For 16 crystals that contain magnesium, the mean nearest-neighbour distance and density given here were obtained from calculations with PET-OMAD-S, performed in UPET. The mean atomic mass given in the table is not a result of the calculations. It follows directly from the chemical formula.

```json
[
  {"crystal": "Mg2AgAu", "structure": "P4/mmm", "mean nearest-neighbour distance (Å)": 2.83, "density (g/cm³)": 8.4, "mean atomic mass (u)": 88.36},
  {"crystal": "MgPb3S4", "structure": "R-3m", "mean nearest-neighbour distance (Å)": 2.83, "density (g/cm³)": 6.8, "mean atomic mass (u)": 96.77},
  {"crystal": "MgReAs2", "structure": "R3m", "mean nearest-neighbour distance (Å)": 2.42, "density (g/cm³)": 6.4, "mean atomic mass (u)": 90.09},
  {"crystal": "MgZnSn2O6", "structure": "R3", "mean nearest-neighbour distance (Å)": 2.04, "density (g/cm³)": 6.2, "mean atomic mass (u)": 42.31},
  {"crystal": "Mg2CdO3", "structure": "C2/m", "mean nearest-neighbour distance (Å)": 2.13, "density (g/cm³)": 5.4, "mean atomic mass (u)": 34.84},
  {"crystal": "Mg2In2CdSiO8", "structure": "Cm", "mean nearest-neighbour distance (Å)": 1.93, "density (g/cm³)": 5.4, "mean atomic mass (u)": 39.05},
  {"crystal": "MgZn3O4", "structure": "Amm2", "mean nearest-neighbour distance (Å)": 1.94, "density (g/cm³)": 4.8, "mean atomic mass (u)": 35.56},
  {"crystal": "MgZn", "structure": "R-3m", "mean nearest-neighbour distance (Å)": 2.85, "density (g/cm³)": 4.2, "mean atomic mass (u)": 44.84},
  {"crystal": "Mg5ZnO6", "structure": "C2/m", "mean nearest-neighbour distance (Å)": 2.11, "density (g/cm³)": 4.1, "mean atomic mass (u)": 23.57},
  {"crystal": "Mg3CdTe2Se2", "structure": "Pm", "mean nearest-neighbour distance (Å)": 2.63, "density (g/cm³)": 4.1, "mean atomic mass (u)": 74.81},
  {"crystal": "MgZnF4", "structure": "I4_1md", "mean nearest-neighbour distance (Å)": 2.00, "density (g/cm³)": 4.1, "mean atomic mass (u)": 27.61},
  {"crystal": "Mg8TeSe4S3", "structure": "R-3m", "mean nearest-neighbour distance (Å)": 2.68, "density (g/cm³)": 3.8, "mean atomic mass (u)": 45.88},
  {"crystal": "Mg2SiGeN4", "structure": "P2_1", "mean nearest-neighbour distance (Å)": 1.85, "density (g/cm³)": 3.8, "mean atomic mass (u)": 25.67},
  {"crystal": "MgInP2C2", "structure": "Pmm2", "mean nearest-neighbour distance (Å)": 1.95, "density (g/cm³)": 3.7, "mean atomic mass (u)": 37.52},
  {"crystal": "MgSiAs2", "structure": "I-42d", "mean nearest-neighbour distance (Å)": 2.42, "density (g/cm³)": 3.6, "mean atomic mass (u)": 50.56},
  {"crystal": "MgAl2O4", "structure": "spinel", "mean nearest-neighbour distance (Å)": 1.93, "density (g/cm³)": 3.5, "mean atomic mass (u)": 20.32}
]
```

The values of the mean nearest-neighbour distance span the interval between 1.85 Å, found for Mg2SiGeN4, and 2.85 Å, found for MgZn. The mean nearest-neighbour distance and the mean atomic mass vary largely in the same direction: a larger mean nearest-neighbour distance usually coincides with a higher mean atomic mass. A counterexample is provided by Mg5ZnO6 and Mg2In2CdSiO8. With a mean nearest-neighbour distance of 2.11 Å, Mg5ZnO6 exceeds the 1.93 Å of Mg2In2CdSiO8 in this respect, yet its mean atomic mass is lower: 23.57 u, as opposed to 39.05 u for Mg2In2CdSiO8. For Mg2AgAu the mean nearest-neighbour distance is 2.83 Å and for MgZn it is 2.85 Å, almost the same value, while the mean atomic mass amounts to 88.36 u for the former and 44.84 u for the latter.

It should be recognized that such calculations cannot determine whether every crystal listed can actually be prepared. Several are known only from theory.